## Calculated density and volume per atom, crystals of three elements

The table covers 8 crystals of three elements. Their density and volume per atom were not measured but calculated, using PET-OMat-S as implemented in UPET 0.3.1.

```
crystal       structure  density (g/cm³)  volume per atom (Å³)
Ga5In3As8            Pm            5.180                 25.90
ErNiBi     half-Heusler           10.792                 22.31
Ag4SbAs            P4mm            8.515                 20.42
Ni3Sn2Bi2          C2/m            9.998                 19.73
CeFe2Si2         I4/mmm            6.692                 15.28
LiFeS2            P-3m1            3.718                 14.17
ZrHfO4         P2_12_12            7.340                 12.58
Mn2RuSi           F-43m            8.241                 12.04
```

The table showed no evident trend linking the volume per atom to the density. The density of each crystal equals its mean atomic mass divided by its volume per atom. Masses were taken in u and volumes in Å³, and the factor 1.6605 converted the result to g/cm³. At the two ends of the range of volume per atom stood Ga5In3As8 with 25.90 Å³ and Mn2RuSi with 12.04 Å³.